This page collects 11 crystals of space group Cm together with their band gaps, which we calculated with PBE+D3 using VASP. These calculations start from structures that had already been relaxed with PBE. Note on the columns: the mean atomic mass follows from the formula alone and does not depend on the calculations.

```
crystal        mean atomic mass (u)  band gap (eV)
Al4GaBN6                         23          3.730
MgZn3O4                          36          1.341
AlGa2InO6                        38          2.136
Be4Si3GeAs4P4                    39          0.000
MgZn6CdO8                        41          0.778
AlGaIn2O6                        42          1.426
AlGa2InS6                        47          1.012
Zn3Cd2Se2S3                      68          1.162
AlGa2InSe6                       76          0.463
Ga3In3SbAs5                      87          0.000
Al3In3Bi3As2P                   103          0.000
```

The series AlGa2InO6 2.136 eV, AlGa2InS6 1.012 eV, AlGa2InSe6 0.463 eV replaces one element by the next heavier one in its group, and the band gap decreases each time. The mean atomic mass and the band gap broadly move in opposite directions here, with a higher mean atomic mass typically paired with a smaller band gap. Zn3Cd2Se2S3 and Be4Si3GeAs4P4 break the pattern: Zn3Cd2Se2S3 has the higher mean atomic mass of the two (68 u versus 39 u), and still its band gap (1.162 eV) is larger than that of Be4Si3GeAs4P4 (0.000 eV). Taken as a group, the 3 crystals that contain arsenic have a mean band gap of 0.000 eV, the others one of 1.506 eV.

It is worth remembering that PBE+D3 usually gives band gaps smaller than those found in measurements. Not every crystal here is necessarily one that can be made. Calculations of this kind do not settle that question, and some entries exist only on paper.